Computed lattice parameter c and volume per atom of crystals of the WC type

For 7 crystals of the WC type, the lattice parameter c and volume per atom were computed with MACE-MPA-0 in MACE. The table shows them.

| crystal | c (Å) | volume per atom (Å³) |
|---|---|---|
| NbCu | 4.64 | 15.83 |
| InAg | 4.62 | 21.21 |
| TaCu | 4.59 | 15.23 |
| AlAg | 4.43 | 16.88 |
| NbS | 3.30 | 15.49 |
| MoB | 2.96 | 11.32 |
| ZrN | 2.91 | 12.41 |

Crystals with a larger volume per atom mostly have a larger lattice parameter c as well, though not without exceptions. Not every pair follows the tendency. InAg has a larger volume per atom than NbCu (21.21 Å³ against 15.83 Å³), yet its lattice parameter c of 4.62 Å is smaller than the 4.64 Å of NbCu. TaCu and NbS show that a similar volume per atom need not mean a similar lattice parameter c: 15.23 Å³ and 15.49 Å³, but 4.59 Å and 3.30 Å.